**Table of volume per atom, density and formation energy for crystals of space group Amm2**

Calculations with PBEsol in VASP 6.6.1 were carried out for 14 crystals of space group Amm2, and the resulting volume per atom, density and formation energy are collected below. The mean atomic mass is not a result of the calculations but follows from the formula.

\begin{tabular}{lrrrr}
\hline
crystal & mean atomic mass (u) & volume per atom (Å³) & density (g/cm³) & formation energy (eV/atom) \\
\hline
Si3Ge2PbC2 & 57.6 & 17.0 & 5.630 & 0.48 \\
CdHgTeSe & 129.9 & 26.5 & 8.147 & -0.20 \\
ZrHf2Cr3N6 & 57.4 & 10.3 & 9.273 & -1.25 \\
KScTi2O6 & 27.6 & 11.7 & 3.909 & -3.00 \\
Ta2CoCu & 121.1 & 14.3 & 14.084 & 0.01 \\
Hf3CoRu2B3 & 92.1 & 12.3 & 12.439 & -0.76 \\
InFeH2O4 & 29.6 & 9.8 & 5.021 & -1.30 \\
VMoSi3Ge & 50.6 & 13.4 & 6.294 & -0.45 \\
PdPt3Si2 & 124.6 & 14.3 & 14.494 & -0.72 \\
Zr2TiNbSi8 & 45.7 & 15.3 & 4.954 & -0.66 \\
Si4Ge3C & 42.8 & 18.1 & 3.926 & 0.24 \\
Ni2CuSn & 74.9 & 12.8 & 9.699 & -0.17 \\
NaCuO4 & 25.1 & 11.1 & 3.764 & -0.08 \\
GePb4C3 & 117.2 & 21.6 & 9.026 & 1.31 \\
\hline
\end{tabular}

A general tendency is seen: as the formation energy becomes higher, the volume per atom mostly becomes larger too. One departure from this is found for NaCuO4 compared with PdPt3Si2. The formation energy is higher for NaCuO4 (-0.08 eV/atom against -0.72 eV/atom), but the volume per atom is smaller (11.1 Å³ against 14.3 Å³).